Films that contain magnesium: computed electron affinity, ionisation energy and band gap

Using VASP at the HSE06+D3(BJ) level, we obtain the electron affinity, ionisation energy and band gap of 8 films that contain magnesium, listed in the table. A relaxation with PBEsol precedes these calculations and fixes the structures.

```
crystal         crystal structure                     film  electron affinity (eV)  ionisation energy (eV)  band gap (eV)
Mg2Ge(111)           antifluorite                   14.7 Å                     2.6                    3.49            0.8
MgSnO2(010)                P2_1/m                    5.3 Å                     2.8                    5.04            2.3
MgGeN2(11-20)                P3m1                    9.6 Å                     3.6                    5.62            2.0
MgZn2O3(10-10)                  –  10 Å, Zn at the surface                     5.0                    6.01            1.1
MgO(11-20)               wurtzite                    5.0 Å                     2.2                    6.47            4.2
Mg4TeSe3(010)                  Cm                   10.8 Å                     3.1                    6.62            3.5
MgZn3SeS3(010)                 Cm                    9.7 Å                     3.0                    6.78            3.7
MgF2(001)                  rutile                    7.6 Å                     1.5                    9.46            7.9
```

The table shows a tendency for the ionisation energy to increase with the band gap. MgSnO2(010) departs from this tendency. Its band gap is larger than that of MgZn2O3(10-10) (2.3 eV against 1.1 eV), but its ionisation energy is lower (5.04 eV against 6.01 eV).